Mean nearest-neighbour distance, surface energy and work function of films that contain rhodium

The values in the following table are mean nearest-neighbour distance, surface energy and work function for 10 films that contain rhodium, all computed with PBEsol in Quantum ESPRESSO 7.5.

| crystal | crystal structure | film | mean nearest-neighbour distance (Å) | surface energy (J/m²) | work function (eV) |
|---|---|---|---|---|---|
| Al2RhRu(110) | P4/mmm | 4.2 Å | 2.54 | 2.56 | 4.85 |
| RhSn(001) | P2_13 | 7.7 Å | 2.63 | 1.21 | 4.49 |
| Rh5Ru(100) | C2/m | 17.0 Å | 2.63 | 2.73 | 5.11 |
| LaRh2B2C(100) | I4/mmm | 7.7 Å | 1.90 | 2.02 | 4.02 |
| RhPb(10-10) | P6/mmm | 6.5 Å | 2.71 | 1.28 | 4.12 |
| CuRhO2(10-10) | R-3m | 3.5 Å | 1.82 | 1.18 | 5.45 |
| BaRh2As2(101) | I4/mmm | 7.7 Å | 2.56 | 0.90 | 3.80 |
| Zr2Rh(101) | I4/mcm | 10.5 Å | 2.67 | 1.94 | 3.83 |
| AlNiCuRh(110) | Pmm2 | 6.4 Å | 2.50 | 1.65 | 4.93 |
| RhTe2(100) | Pnnm | 5.4 Å | 2.55 | 1.12 | 4.71 |

Rh5Ru(100) has the highest surface energy here, at 2.73 J/m², and BaRh2As2(101) the lowest, at 0.90 J/m². Across these crystals, the surface energy does not follow the work function in any obvious way. BaRh2As2(101) and Zr2Rh(101) are almost equal in work function, at 3.80 eV and 3.83 eV, but clearly apart in surface energy, at 0.90 J/m² and 1.94 J/m².